Calculated maximum shift of a host atom and defect formation energy for point defects in crystals that contain thallium

Below are 12 point defects in crystals that contain thallium. For each, the table gives maximum shift of a host atom and defect formation energy, calculated with PET-MAD-S 1.6 in UPET 0.3.1.

```
crystal   crystal structure                                              defect  max. shift of a host atom (Å)  defect formation energy (eV)
InTlTe2              I4/mcm                   Te interstitial, cell of 33 atoms                          0.956                           1.5
TlBiSe2                R-3m                   Bi interstitial, cell of 29 atoms                          1.481                           2.0
MgTl              CsCl type                   Tl interstitial, cell of 33 atoms                          0.896                           1.8
Cr2Tl                I4/mmm                 Tl-on-Cr antisite, cell of 27 atoms                          0.308                           3.1
YTlS2                  R-3m                   Cu interstitial, cell of 29 atoms                          0.636                           1.0
RbTlTe                 Pnma                 Tl-on-Rb antisite, cell of 24 atoms                          0.110                           1.5
TlAuP2                  R3m                  P-on-Tl antisite, cell of 28 atoms                          0.470                          -1.6
TlPd5As              P4/mmm  Tl-on-Pd antisite (12-fold site), cell of 28 atoms                          0.142                           1.7
GaTlSeS                   –          Tl-on-Ga antisite, sheet, cell of 36 atoms                          1.351                           0.0
Tl3AsSe3                R3m                        As vacancy, cell of 27 atoms                          2.177                           1.4
TlBi2                P6/mmm                 Bi-on-Tl antisite, cell of 36 atoms                          0.076                           0.6
Tl3SbS3                 R3m                        Tl vacancy, cell of 27 atoms                          0.316                           1.3
```

The Tl-on-Cr antisite in Cr2Tl has the highest defect formation energy in the table, at 3.1 eV. The P-on-Tl antisite in TlAuP2 has the lowest defect formation energy, at -1.6 eV. In this table, defect formation energy and maximum shift of a host atom show no clear relation. All defects here are neutral. Energies refer to atoms exchanged with the pure elements.